**A table of band gaps for crystals that contain gallium**

For 15 crystals that contain gallium, the band gaps given below were calculated with RPBE+D3 in GPAW 26.7.0. The crystal structures had been relaxed beforehand with PBE+D3(BJ). The mean atomic mass requires no calculation, since the formula alone fixes it.

| crystal | band gap (eV) | mean atomic mass (u) |
|---|---|---|
| GaInTe2 (P-6m2) | 0.32 | 109.94 |
| Ga2In2TeSe3 (P3m1) | 0.35 | 91.70 |
| Ga2Ag2TeSe3 (P3m1) | 0.00 | 89.96 |
| GaInSe2 (C2/m) | 0.74 | 85.62 |
| GaInSe2 (P-6m2) | 0.56 | 85.62 |
| GaSbI3Cl3 (P3) | 1.83 | 84.82 |
| Ga3InSe4 (P3m1) | 0.75 | 79.98 |
| Ga4In4Se5S3 (P3m1) | 0.69 | 76.83 |
| GaInSeS (P6_3mc) | 0.68 | 73.89 |
| Ga3InSeS3 (P3m1) | 1.24 | 62.39 |
| GaInS2 (P-6m2) | 1.13 | 62.17 |
| GaCuAsCl (R3m) | 0.00 | 60.91 |
| Ga3InS4 (P3m1) | 1.41 | 56.53 |
| Ga2SeS2 (P-3m1) | 0.00 | 56.51 |
| GaB5P2N4 (Amm2) | 0.28 | 20.15 |

Replacing one element by its heavier group neighbours lowers the band gap at every step: GaInS2 1.13 eV, GaInSe2 (P-6m2) 0.56 eV, GaInTe2 0.32 eV. Across the table, the mean atomic mass varies without evident dependence on the band gap. The 3 crystals that contain tellurium have a mean band gap of 0.22 eV, the others one of 0.78 eV.

Measured band gaps are usually larger than those obtained with RPBE+D3.